The table below lists the calculated volume per atom and density of 13 elemental crystals. All values were obtained with PBE in VASP.

| crystal | volume per atom (Å³) | density (g/cm³) |
|---|---|---|
| As (Cmm2) | 25.4 | 4.9 |
| Si (Ia-3d) | 19.6 | 2.4 |
| W (Cmce) | 17.1 | 17.9 |
| Bi (Ia-3) | 43.0 | 8.1 |
| Ge (Immm) | 19.3 | 6.2 |
| Hf (Pmmn) | 22.5 | 13.2 |
| Na (R-3c) | 37.6 | 1.0 |
| C (Fd-3m) | 13.2 | 1.5 |
| Mg (P-1) | 23.0 | 1.8 |
| Fe (diamond) | 14.3 | 6.5 |
| Na (C2/c) | 38.0 | 1.0 |
| La (fcc) | 37.0 | 6.2 |
| In (P4/mmm) | 30.4 | 6.3 |

In this table, the volume per atom and the density show no clear relation to each other. For reference, the density equals the mean atomic mass over the volume per atom. If the mass is given in u and the volume in Å³, a factor of 1.6605 converts the result to g/cm³.